Electron affinity, ionisation energy and minimum direct gap for a set of films that contain tellurium

The table lists the electron affinity, ionisation energy and minimum direct gap of 11 films that contain tellurium. All values were calculated with r2SCAN+rVV10 in VASP. The structures come from an earlier relaxation with PBEsol.

```
crystal         crystal structure                     film  electron affinity (eV)  ionisation energy (eV)  minimum direct gap (eV)
ReMoTe2S2(110)               Imm2                   10.0 Å                    4.57                    4.77                    0.384
In2TeS(100)                Pmn2_1                    4.2 Å                    4.29                    5.51                    1.428
HgTe(11-20)              wurtzite                   11.5 Å                    4.29                    5.15                    0.862
LiSbTe2(11-20)              P-3m1                    8.5 Å                    4.13                    4.83                    0.746
PbTe(110)               rock salt                   13.7 Å                    3.92                    4.88                    1.013
GeTe(100)                       –  12 Å, Ge at the surface                    3.85                    4.23                    0.419
MgHg4Te5(100)               I-4m2                    4.6 Å                    3.73                    5.33                    1.594
Be3Te2Se(110)                   –  12 Å, Se at the surface                    3.41                    5.43                    2.442
LaTeF(100)                 P4/nmm                   10.6 Å                    2.88                    4.45                    1.571
Mg5TeS4(100)                I-4m2                    6.2 Å                    2.88                    5.20                    2.318
BaTe(110)                       –  10 Å, Ba at the surface                    2.38                    4.20                    2.055
```

Crystals with a larger electron affinity mostly have a smaller minimum direct gap. Compare In2TeS(100) and GeTe(100). In2TeS(100) has a larger electron affinity, 4.29 eV against 3.85 eV. Yet its minimum direct gap is larger, 1.428 eV against 0.419 eV. The minimum direct gap ranges from 0.384 eV for ReMoTe2S2(110) to 2.442 eV for Be3Te2Se(110).